Screening of crystals of space group P4/nmm that contain oxygen: effective electron mass, lattice parameter a and minimum direct gap

Calculations with rev-vdW-DF2 in VASP provided the effective electron mass, lattice parameter a and minimum direct gap of 13 crystals of space group P4/nmm that contain oxygen, which are presented in the following table.

| crystal | electron mass (mₑ) | a (Å) | minimum direct gap (eV) |
|---|---|---|---|
| SrO | 0.4 | 4.429 | 3.266 |
| BaSnO2 | 0.9 | 4.369 | 2.316 |
| BiClO | 0.4 | 3.913 | 2.914 |
| SnPbO2 | 0.3 | 3.928 | 1.673 |
| MgPbO2 | 0.4 | 3.997 | 1.797 |
| CdPbO2 | 0.5 | 4.153 | 1.673 |
| CdGeO2 | 0.6 | 3.951 | 1.724 |
| GeO | 0.3 | 3.604 | 1.868 |
| BiBrO | 0.4 | 3.945 | 2.285 |
| ZnSnO2 | 0.4 | 3.887 | 1.529 |
| Bi2S2O | 0.2 | 3.969 | 0.907 |
| BiIO | 0.3 | 4.014 | 1.762 |
| ZnGeO2 | 0.5 | 3.798 | 2.093 |

Among the crystals in the table, SrO has the largest lattice parameter a, at 4.429 Å, and GeO has the smallest lattice parameter a, at 3.604 Å. Within this set, the lattice parameter a offers no reliable guide to the effective electron mass.